**Calculated band gap and formation energy of crystals that contain fluorine**

We begin with a table of 15 crystals that contain fluorine and their band gap and formation energy. The values come from calculations with PBE, carried out in VASP. The mean atomic mass in the table is not a result of the calculations. It follows directly from the formula.

\begin{tabular}{lrrrr}
\hline
crystal & structure & band gap (eV) & formation energy (eV/atom) & mean atomic mass (u) \\
\hline
Cs2GaTlBr3F3 & R3m & 1.415 & -1.649 & 84 \\
Ag2F & CdI2 type & 0.000 & -0.710 & 78 \\
BaPbCl2F2 & R-3m & 3.572 & -2.297 & 76 \\
Rb2IrF6 & P-3m1 & 0.000 & -2.189 & 53 \\
PdF2 & I4\_1/amd & 0.000 & -1.021 & 48 \\
CsLiCdF4 & P4/mmm & 3.148 & -2.337 & 47 \\
Li2Ag3F6 & C2/m & 0.000 & -1.689 & 41 \\
Zn4S5F3 & Imm2 & 0.000 & -0.750 & 40 \\
Rb2GeF6 & Fm-3m & 5.944 & -2.753 & 40 \\
RbVF3 & cubic perovskite & 1.682 & -2.639 & 39 \\
LaScF6 & P-3m1 & 5.097 & -3.922 & 37 \\
Li4AgAuF10 & Amm2 & 0.275 & -1.982 & 33 \\
V3C2F & P-4m2 & 0.000 & -0.573 & 33 \\
Na2VF6 & P-3m1 & 0.000 & -2.813 & 23 \\
CaHF & half-Heusler & 4.681 & -2.225 & 20 \\
\hline
\end{tabular}

If we take the 3 crystals that contain silver, their mean band gap is 0.092 eV. For the remaining crystals it is 2.128 eV. If we compare the band gap with the formation energy, we see a general tendency for a larger band gap to come with a lower formation energy. Cs2GaTlBr3F3 and Na2VF6 are one example that goes against this tendency. Cs2GaTlBr3F3 has the larger band gap (1.415 eV against 0.000 eV), but its formation energy is higher: -1.649 eV/atom against -2.813 eV/atom. CaHF and RbVF3 also go against the tendency. CaHF has the larger band gap of the two, 4.681 eV compared with 1.682 eV, but its formation energy of -2.225 eV/atom is higher than the -2.639 eV/atom of RbVF3.